The table lists the density and formation energy of 8 crystals that contain germanium, as calculated with LDA in VASP.

```json
[
  {"crystal": "GePb2C (P3m1)", "density (g/cm³)": 8.5, "formation energy (eV/atom)": 1.091},
  {"crystal": "GeSnTe4 (I-4)", "density (g/cm³)": 6.0, "formation energy (eV/atom)": 0.012},
  {"crystal": "Ge2Bi2Te5 (Cm)", "density (g/cm³)": 7.2, "formation energy (eV/atom)": -0.091},
  {"crystal": "GePbS3 (Cm)", "density (g/cm³)": 5.2, "formation energy (eV/atom)": -0.312},
  {"crystal": "ZrCo6Si2Ge4 (P-6m2)", "density (g/cm³)": 8.3, "formation energy (eV/atom)": -0.554},
  {"crystal": "TiSiGe (C2/c)", "density (g/cm³)": 5.7, "formation energy (eV/atom)": -0.578},
  {"crystal": "Cd2GeSnO6 (R3)", "density (g/cm³)": 7.2, "formation energy (eV/atom)": -1.774},
  {"crystal": "HfGeO4 (I4_1/amd)", "density (g/cm³)": 7.7, "formation energy (eV/atom)": -2.972}
]
```

Between density and formation energy, no clear connection can be made out for these crystals. The highest density in the table is found for GePb2C (8.5 g/cm³), the lowest for GePbS3 (5.2 g/cm³).